# Table of mean nearest-neighbour distance and maximum atomic spin moment for sheets that contain iodine

The table below lists 6 sheets that contain iodine. For each crystal it gives the mean nearest-neighbour distance and maximum atomic spin moment. All values were calculated with LDA in CP2K.

| crystal | form | mean nearest-neighbour distance (Å) | max. spin moment of an atom (μB) |
|---|---|---|---|
| Cr2IBr3Cl2 | single layer | 2.4089 | 3.156 |
| Cr2I2Br3Cl | single layer | 2.4591 | 3.203 |
| Cr2I3Br3 | single layer | 2.5502 | 3.249 |
| CrI3 | single layer | 2.6786 | 3.305 |
| Cr2SbIBr2 | single layer | 2.5513 | 3.728 |
| MnI2 | 3 layers | 2.8411 | 4.710 |

A pattern appears when we sort by maximum atomic spin moment. As the maximum atomic spin moment becomes larger, the mean nearest-neighbour distance mostly becomes larger. Some crystals may break the pattern. Here is one exception. The maximum atomic spin moment of Cr2SbIBr2 is 3.728 μB, and that of CrI3 is 3.305 μB. So Cr2SbIBr2 has the larger maximum atomic spin moment. But the mean nearest-neighbour distance of Cr2SbIBr2 is smaller: 2.5513 Å, compared with 2.6786 Å for CrI3. Let us start with the mean nearest-neighbour distance. MnI2 has the largest mean nearest-neighbour distance in the table, at 2.8411 Å. Cr2IBr3Cl2 has the smallest, at 2.4089 Å.